Below are the mean nearest-neighbour distance, work function and surface energy of 16 films with (001) faces that contain tellurium, as calculated using PBE in VASP 6.6.1.

```
crystal,crystal structure,film,mean nearest-neighbour distance (Å),work function (eV),surface energy (J/m²)
PdTeSe(001),C2/m,11.5 Å,2.5803,5.07,0.36
MnTe2(001),Pa-3,12.8 Å,2.7130,4.66,0.31
PdTe2(001),Pa-3,10.0 Å,2.7262,4.55,0.26
Ag2Te(001),P2_1/c,15.5 Å,2.8274,4.24,0.31
IrTe2(001),Pa-3,6.5 Å,2.6462,4.57,0.48
Te(001),Pm-3m,6.4 Å,3.1627,4.64,0.22
ReTeS(001),F-43m,10.2 Å,2.4750,4.62,0.50
PdSbTe(001),P2_13,10.0 Å,2.6847,4.52,0.37
Ga2In3Te3Se2(001),C2/m,13.5 Å,2.7576,4.23,0.23
Ti3Te4(001),C2/m,18.6 Å,2.7050,4.56,0.91
SnTeS(001),F-43m,16.9 Å,2.7056,5.18,0.15
Ru2Sb2TeS(001),P2_1,6.0 Å,2.4294,4.03,1.37
LaTe(001),rock salt,9.7 Å,3.1514,2.68,0.36
VCr2Te4(001),C2/m,18.4 Å,2.6964,4.74,0.78
PtBiTe(001),P2_13,13.5 Å,2.7494,4.31,0.38
PdPtTe2(001),C2/m,6.8 Å,2.5838,4.53,0.52
```

Crystals whose mean nearest-neighbour distance is larger mostly show a lower surface energy. Compare LaTe(001) with SnTeS(001): mean nearest-neighbour distance 3.1514 Å against 2.7056 Å, surface energy 0.36 J/m² against 0.15 J/m². Here the larger mean nearest-neighbour distance comes with a higher surface energy, contrary to the tendency. Another exception concerns Ti3Te4(001) and PdTeSe(001). Although Ti3Te4(001) has the larger mean nearest-neighbour distance of the two, 2.7050 Å as opposed to 2.5803 Å, its surface energy of 0.91 J/m² is higher than the 0.36 J/m² found for PdTeSe(001).